### Computed formation energy and density of states near the Fermi level of crystals that contain hydrogen

We calculated the formation energy and density of states near the Fermi level of 14 crystals that contain hydrogen with PBEsol, using GPAW, and the results are collected in the table. Unlike the other columns, the mean atomic mass needs no calculation beyond the chemical formula.

```
crystal	structure	mean atomic mass (u)	formation energy (eV/atom)	DOS within 0.2 eV of the Fermi level (states/eV per atom)
TiSnH6	Fm-3m	22	0.361	0.845
GaSnH5	Immm	28	0.308	0.163
LiAg2H6	P321	25	0.211	0.112
ZrHgH6	R-3m	37	0.054	0.202
ZrCdH6	R-3m	26	-0.003	0.165
Cs2CdPbH6	Fm-3m	59	-0.010	0.109
Cs2TiInH6	Fm-3m	43	-0.025	0.636
LiAg3Pt2H4	C2	72	-0.057	0.127
ZrMoH	Amm2	63	-0.157	0.603
MgTiH3	Cmcm	15	-0.248	0.335
SrAuH3	cubic perovskite	58	-0.369	0.144
ScAlTe2H2	Pmm2	55	-0.410	0.203
ZrCoH3	Cmcm	31	-0.515	0.490
HfH2	fluorite	60	-0.569	0.405
```

Between the density of states near the Fermi level and the formation energy there is no clear relation in this table. The highest density of states near the Fermi level in the table belongs to TiSnH6, at 0.845 states/eV per atom, and the lowest to Cs2CdPbH6, at 0.109 states/eV per atom. Averaged over the 3 crystals that contain titanium, the density of states near the Fermi level comes to 0.605 states/eV per atom. For the remaining crystals the mean is 0.248 states/eV per atom. Compare ZrHgH6 with ScAlTe2H2. The density of states near the Fermi level is almost equal (0.202 states/eV per atom against 0.203 states/eV per atom), while the formation energy is 0.054 eV/atom for the one and -0.410 eV/atom for the other.